## Minimum direct gap and effective hole mass of crystals of three elements

We look at 12 crystals of three elements. The table gives their minimum direct gap and effective hole mass. The values were calculated in Quantum ESPRESSO with PBE. The structures used here come from an earlier relaxation with PBEsol. The mean atomic mass does not come from the calculations. It is found from the formula alone.

| crystal | structure | minimum direct gap (eV) | mean atomic mass (u) | hole mass (mₑ) |
|---|---|---|---|---|
| CaPbTe2 | R-3m | 1.5 | 125.62 | 0.25 |
| TlBiBr4 | Cmmm | 1.3 | 122.16 | 0.51 |
| CsPbBr3 | Amm2 | 1.8 | 115.96 | 0.22 |
| Zn4TeSe3 | P3m1 | 0.6 | 78.25 | 0.26 |
| BaLiP | P-62m | 0.8 | 58.41 | 0.31 |
| PbSeO4 | C2/c | 3.5 | 58.36 | 0.64 |
| Y5InN6 | C2/m | 1.1 | 53.62 | 0.52 |
| TiSnC2 | P-4m2 | 1.5 | 47.65 | 0.63 |
| ZrGeO4 | Cmmm | 1.5 | 37.98 | 1.73 |
| Al2InN3 | Cmc2_1 | 2.3 | 35.13 | 0.62 |
| Zr3Si3N8 | R3 | 2.5 | 33.57 | 1.52 |
| YAl2N3 | Cmc2_1 | 2.5 | 30.82 | 1.29 |

Of all the crystals, ZrGeO4 has the largest effective hole mass. It is 1.73 mₑ. At the other end stands CsPbBr3, with 0.22 mₑ. Crystals with a higher mean atomic mass mostly have a smaller effective hole mass. The trend fails for TlBiBr4 and Zn4TeSe3. Their mean atomic mass values are 122.16 u and 78.25 u. Their effective hole mass values are 0.51 mₑ and 0.26 mₑ. The effective hole mass of TlBiBr4 is larger, although its mean atomic mass is higher. On average, the effective hole mass is 0.37 mₑ for the crystals that contain lead, of which there are 3. It is 0.82 mₑ for the rest.